This table gives band gap and formation energy for 6 crystals of space group Pmmn that contain oxygen. The values are not measured. They were calculated with r2SCAN, using GPAW. The column with the mean atomic mass was not calculated. It is obtained from the formula of each crystal.

| crystal | mean atomic mass (u) | band gap (eV) | formation energy (eV/atom) |
|---|---|---|---|
| Ta2O5 | 63.1 | 2.763 | −3.066 |
| Nb2O5 | 38.0 | 2.720 | −2.929 |
| RbV2O5 | 33.4 | 0.547 | −2.554 |
| NaV2O5 | 25.6 | 0.539 | −2.535 |
| SiGe2SnO8 | 35.0 | 2.543 | −2.011 |
| ZnSnO2 | 54.0 | 1.097 | −1.143 |

The band gap is largest for Ta2O5, at 2.763 eV, and smallest for NaV2O5, at 0.539 eV. Crystals with a larger band gap mostly have a higher mean atomic mass as well. This is a tendency, not a strict rule. The tendency does not hold for Nb2O5 and ZnSnO2. For Nb2O5, the band gap is 2.720 eV and the mean atomic mass is 38.0 u. For ZnSnO2, they are 1.097 eV and 54.0 u. So Nb2O5 has the larger band gap but the lower mean atomic mass. Although Ta2O5 and Nb2O5 are almost equal in band gap (2.763 eV, 2.720 eV), they differ clearly in mean atomic mass (63.1 u, 38.0 u).